This screening covered 15 crystals of space group I4/mmm that contain tellurium. Their density and volume per atom were computed with r2SCAN in the unnamed code and are collected in the table.

```
crystal,density (g/cm³),volume per atom (Å³)
Ba3Zr2Te7,5.4,37.865
Ba3Sn2Te7,5.6,38.166
In3Te2S,6.3,27.885
La4InTe3,6.3,34.725
SrLi2Ta2Te7,6.4,29.124
InTe,6.7,30.144
ZnPb2Te2Se,7.2,31.268
CdPb2Te2Se,7.5,31.742
InPb4Te5,7.7,34.086
ThSiTe,8.0,26.922
HgPb2Te2Se,8.1,32.270
ThGeTe,8.7,27.435
Cu2Pt2TeS3,9.2,16.661
Bi2TeO2,9.4,20.346
Cu2Pt2Te3S,9.9,19.612
```

Crystals with a larger volume per atom tend to have a lower density, though not without exceptions. The rule does not hold for every pair. Although InPb4Te5 has the larger volume per atom (34.086 Å³, compared with 27.885 Å³ for In3Te2S), its density of 7.7 g/cm³ is higher than the 6.3 g/cm³ of In3Te2S. The higher density of InPb4Te5 despite its larger volume per atom comes from its heavier atoms. On average they weigh 158.16 u, compared with 105.29 u in In3Te2S. The volume per atom climbs without a break along ZnPb2Te2Se 31.268 Å³, CdPb2Te2Se 31.742 Å³, HgPb2Te2Se 32.270 Å³, where one element is replaced by the one below it in the periodic table.